Computed density and volume per atom of crystals with the rock-salt structure that contain phosphorus

Below you will find density and volume per atom of 8 crystals with the rock-salt structure that contain phosphorus. The numbers come from PBE calculations run in the unnamed plane-wave code. The mean atomic mass in the table is not a calculated result. It follows directly from the formula.

```
crystal	density (g/cm³)	mean atomic mass (u)	volume per atom (Å³)
MoP	6.9	63.5	15.18
SbP	5.7	76.4	22.37
BP	3.4	20.9	10.08
GaP	4.9	50.3	17.15
AsP	5.0	52.9	17.67
BiP	8.0	120.0	25.00
IrP	12.4	111.6	14.97
InP	5.7	72.9	21.26
```

For density, the range runs from 3.4 g/cm³ for BP up to 12.4 g/cm³ for IrP. In most cases a higher mean atomic mass goes along with a higher density. The trend breaks for SbP and MoP. With 76.4 u against 63.5 u, the mean atomic mass of SbP is higher, while its density of 5.7 g/cm³ is lower than the 6.9 g/cm³ of MoP. The lower density of SbP comes entirely from the space its atoms take up. Its volume per atom is 22.37 Å³, against 15.18 Å³ for MoP, which more than cancels the heavier atoms. The density climbs steadily through AsP 5.0 g/cm³, SbP 5.7 g/cm³, BiP 8.0 g/cm³, as one element moves down its group.